### Table of density of states near the Fermi level and change in volume per atom for point defects in crystals that contain aluminium

We calculated the density of states near the Fermi level and change in volume per atom of 17 point defects in crystals that contain aluminium with PBEsol in the unnamed plane-wave code. The results are collected in the table below.

| crystal | crystal structure | defect | DOS within 0.4 eV of the Fermi level (states/eV per atom) | change in volume (%) |
|---|---|---|---|---|
| AlP | NiAs type | S-doped, cell of 48 atoms | 0.132 | 0.055 |
| Al3Ir | P6_3/mmc | 12.5% Co | 0.226 | -1.145 |
| Ta2NbAl12W | Pmmm | Ge-doped, cell of 32 atoms | 0.241 | 0.213 |
| Al4Ni3 | C2/m | 8.33% Pd | 0.262 | 1.463 |
| NbAlRu2 | Heusler | Sn-doped, cell of 32 atoms | 0.283 | 1.097 |
| AlCo2Si2 | P-3m1 | Pt-doped, cell of 30 atoms | 0.290 | 2.266 |
| GaAl3As4 | P-3m1 | Ge-doped, cell of 32 atoms | 0.316 | 0.652 |
| Al2Cu | I4/mcm | 6.25% Ta | 0.364 | 2.088 |
| Al7Ni | I4/mmm | 7.14% Ga | 0.381 | 0.159 |
| Al2NiPt | I4/mmm | Pd-doped, cell of 32 atoms | 0.410 | -0.161 |
| AlNi | CsCl type | 12.5% Hf | 0.491 | 4.783 |
| TiV3Al2C2 | P3m1 | Ge-doped, cell of 32 atoms | 0.523 | -0.399 |
| TaAlCo2 | Heusler | Zr-doped, cell of 32 atoms | 0.538 | 0.735 |
| AlIr | CsCl type | 12.5% Pb | 0.563 | 5.608 |
| AlCo | CsCl type | Ge-doped, cell of 32 atoms | 0.569 | 0.138 |
| ThAlRh | P-62m | 16.7% Zn | 0.685 | -0.391 |
| Nb4Al3 | P6/mmm | Zn-doped, cell of 28 atoms | 0.789 | -0.392 |

There is no clear trend linking the change in volume per atom to the density of states near the Fermi level in this set of crystals. The largest change in volume per atom in the table belongs to AlIr with 12.5% Pb (5.608 %), and the smallest to Al3Ir with 12.5% Co (-1.145 %). Ge-doped TiV3Al2C2 and Zn-doped Nb4Al3 have nearly the same change in volume per atom (-0.399 % and -0.392 %), but clearly different densities of states near the Fermi level (0.523 states/eV per atom and 0.789 states/eV per atom).